I ran 8 crystals with the bcc structure through JDFTx at the r2SCAN level. The table gives their density and lattice parameter a.

| crystal | density (g/cm³) | a (Å) |
|---|---|---|
| Zn | 7.3 | 3.0909 |
| Pd | 11.9 | 3.0987 |
| Pt | 20.9 | 3.1435 |
| Mo | 10.2 | 3.1451 |
| Al | 2.7 | 3.2178 |
| Au | 18.7 | 3.2722 |
| In | 7.4 | 3.7197 |
| Pb | 11.8 | 3.8825 |

I see no clear link between lattice parameter a and density in this table. Zn has the smallest lattice parameter a here, 3.0909 Å. At the other end is Pb, with 3.8825 Å. Compare Pt and Mo. Their lattice parameters a are close, 3.1435 Å and 3.1451 Å. Their densities, 20.9 g/cm³ and 10.2 g/cm³, are clearly apart.